### Minimum direct gaps for a set of crystals of space group Cmmm

This section reports the minimum direct gaps of 10 crystals of space group Cmmm. The values were computed at the HSE06 level using VASP 6.6.1. The structures were not relaxed at the level used here. They were relaxed beforehand with r2SCAN. The mean atomic mass requires no calculation of the crystal. It is fixed by the composition.

| crystal | mean atomic mass (u) | minimum direct gap (eV) |
|---|---|---|
| HfSnO4 | 60 | 4.1 |
| MgBi2O6 | 60 | 0.3 |
| ZrHf3O8 | 63 | 5.1 |
| LaTaO4 | 64 | 4.3 |
| TiSnO4 | 38 | 3.4 |
| ZrSnO4 | 46 | 3.9 |
| Ta2O5 | 63 | 4.2 |
| Hf3TiO8 | 59 | 3.3 |
| ScAsO4 | 31 | 2.7 |
| MgTa2O6 | 54 | 4.0 |

Where the mean atomic mass is higher, the minimum direct gap is mostly larger too. The tendency does not hold for MgBi2O6 and ZrSnO4. Of the two, MgBi2O6 has the higher mean atomic mass, at 60 u compared with 46 u. Its minimum direct gap, however, is smaller: 0.3 eV compared with 3.9 eV. Down the group, the minimum direct gap rises at each step: TiSnO4 3.4 eV, ZrSnO4 3.9 eV, HfSnO4 4.1 eV.